**Calculated elastic constant C12 and Young's modulus of crystals that contain caesium**

For 6 crystals that contain caesium, the elastic constant C12 and Young's modulus were calculated with PBEsol+D3 using GPAW, and the results are collected in the table below.

```
crystal         structure  C12 (GPa)  Young's modulus (GPa)
CsZnCl3  cubic perovskite         32                  60.61
CsGeBr3  cubic perovskite         13                  43.92
CsCdBr3  cubic perovskite         20                  42.28
CsNa2Sb           Heusler          9                  27.56
CsNa2Bi           Heusler          8                  26.25
CsNa2As           Heusler          9                  11.67
```

There is a broad tendency for a higher Young's modulus to go with a higher elastic constant C12. For CsGeBr3 and CsCdBr3 the pattern is reversed: CsGeBr3 has the higher Young's modulus (43.92 GPa vs 42.28 GPa) but the lower elastic constant C12 (13 GPa vs 20 GPa).